Crystals of space group I4/mmm compared by elastic constant C44, Drude plasma energy and elastic constant C11

This brief covers 6 crystals of space group I4/mmm. For each, it gives elastic constant C44, Drude plasma energy and elastic constant C11. The values come from PBE calculations run in GPAW 26.7.0.

| crystal | C44 (GPa) | Drude plasma energy (eV) | C11 (GPa) |
|---|---|---|---|
| WMo2 | 116.2 | 7.867 | 477 |
| TaMo2 | 98.7 | 6.845 | 422 |
| NbMo2 | 82.7 | 7.208 | 408 |
| TaAl3 | 103.1 | 1.950 | 248 |
| HfAl3 | 88.8 | 4.803 | 188 |
| In | 10.5 | 10.197 | 35 |

For elastic constant C11, WMo2 leads with 477 GPa. In comes last with 35 GPa. The trend is positive. A higher elastic constant C44 usually comes with a higher elastic constant C11. Compare TaAl3 with TaMo2. The elastic constant C44 of TaAl3 is higher, at 103.1 GPa against 98.7 GPa. The elastic constant C11 of TaAl3 is lower, at 248 GPa against 422 GPa. This breaks the trend. Split the table by whether the crystals contain molybdenum. The 3 that do average 436 GPa in elastic constant C11. The rest average 157 GPa.